# Calculated bulk modulus, volume per atom, formation energy and density of crystals that contain titanium

Here we collect calculated values of the bulk modulus, volume per atom, formation energy and density for 9 crystals that contain titanium. Every value comes from PBE calculations run in the unnamed plane-wave code.

\begin{tabular}{lrrrrr}
\hline
crystal & structure & bulk modulus (GPa) & volume per atom (Å³) & formation energy (eV/atom) & density (g/cm³) \\
\hline
TiNbN2 & Imma & 292.9 & 10.2 & -1.3441 & 6.858 \\
ZrTiN2O & Cc & 185.4 & 11.8 & -1.9475 & 5.158 \\
BaSrZrTiO6 & F-43m & 159.0 & 13.6 & -3.1854 & 5.597 \\
Zr3TiO8 & C222 & 174.2 & 13.8 & -3.3039 & 4.496 \\
Ti2NiRuSi2 & P2\_1/m & 181.2 & 13.9 & -0.8145 & 6.192 \\
Ti2NiIrSi2 & P2\_1/m & 188.5 & 14.0 & -0.9037 & 7.979 \\
TiNbAl6 & Cmmm & 116.3 & 16.0 & -0.4146 & 3.929 \\
TiAlAg & P3m1 & 99.8 & 16.9 & -0.0580 & 5.971 \\
TiSiO4 & F-43m & 111.7 & 20.9 & -2.9019 & 1.853 \\
\hline
\end{tabular}

- There is a tendency, rather than a strict rule, for a higher bulk modulus to accompany a smaller volume per atom.
- Compare Ti2NiIrSi2 with BaSrZrTiO6. The bulk modulus is 188.5 GPa for Ti2NiIrSi2 and 159.0 GPa for BaSrZrTiO6, so Ti2NiIrSi2 has the higher bulk modulus, but its volume per atom is larger: 14.0 Å³ against 13.6 Å³.
- Of the crystals listed, TiNbN2 has the highest bulk modulus (292.9 GPa) and TiAlAg the lowest (99.8 GPa).